### Calculated outward shift of the neighbours, maximum shift of a host atom and defect formation energy of point defects in crystals that contain tantalum

MACE 0.3.16 calculations at the MACE-MPA-0 level were carried out for 8 point defects in crystals that contain tantalum, and the resulting outward shift of the neighbours, maximum shift of a host atom and defect formation energy are tabulated below.

| crystal | crystal structure | defect | mean outward shift of neighbours (Å) | max. shift of a host atom (Å) | defect formation energy (eV) |
|---|---|---|---|---|---|
| TaGa2SbO8 | Cmmm | O vacancy (next to 2 Ga and 1 Ta), cell of 23 atoms | 0.24 | 0.39 | 4.122 |
| ScTaPb2O6 | Amm2 | O vacancy (next to 1 Pb, 1 Sc and 1 Ta), cell of 29 atoms | 0.15 | 0.33 | 5.296 |
| K2TaNbO6 | P4mm | O vacancy (next to 1 Ta), cell of 29 atoms | 0.26 | 0.26 | 4.949 |
| Ti3Ta3Si2C4 | P3m1 | Ta vacancy (site 1 of 3), cell of 47 atoms | 0.01 | 0.20 | 3.532 |
| Ti3Ta3C4N2 | P4mm | N vacancy (next to 2 Ta and 4 Ti), cell of 47 atoms | 0.06 | 0.12 | 2.220 |
| TaNbP2 | Cm | P-on-Ta antisite (site 1 of 3), cell of 36 atoms | -0.01 | 0.08 | 2.976 |
| TaNb3P4 | Cm | P vacancy (site 1 of 4), cell of 23 atoms | 0.03 | 0.04 | 3.360 |
| YTaW4 | F-43m | Ta-on-W antisite, cell of 24 atoms | 0.02 | 0.03 | 0.268 |

The defect formation energy is mostly higher where the maximum shift of a host atom is larger. An exception is formed by the N vacancy in Ti3Ta3C4N2 and the P vacancy in TaNb3P4: the maximum shift of a host atom of the N vacancy in Ti3Ta3C4N2 (0.12 Å) is larger than that of the P vacancy in TaNb3P4 (0.04 Å), yet its defect formation energy (2.220 eV) is lower than that of the P vacancy in TaNb3P4 (3.360 eV). Averaged over the 3 crystals that contain oxygen, the defect formation energy is 4.789 eV. For the other crystals the average is 2.471 eV.